# Results for crystals of space group C222: lattice parameter c and transverse speed of sound

This page gives calculated lattice parameter c and transverse speed of sound for 7 crystals of space group C222. The calculations were done in LAMMPS at the rigid-ion Morse level.

```
crystal    c (Å)  transverse speed of sound (km/s)
Zr2GeO6     6.75                               1.7
Ti2GeO6     6.18                               2.7
Zr3TiO8     5.69                               3.9
Zr2TiSnO8   5.67                               3.8
ZrGe2SnO8   5.46                               3.8
ZrTi3O8     5.43                               3.8
Ti3SnO8     5.39                               4.0
```

The transverse speed of sound ranges from 1.7 km/s for Zr2GeO6 up to 4.0 km/s for Ti3SnO8. There is a rough trend that the transverse speed of sound is lower where the lattice parameter c is larger. Zr3TiO8 and ZrGe2SnO8 do not follow this. The lattice parameter c of Zr3TiO8 is larger (5.69 Å versus 5.46 Å), but its transverse speed of sound of 3.9 km/s is higher than the 3.8 km/s of ZrGe2SnO8. Looking at the 3 crystals that contain germanium, their transverse speed of sound averages 2.7 km/s. The other crystals average 3.9 km/s.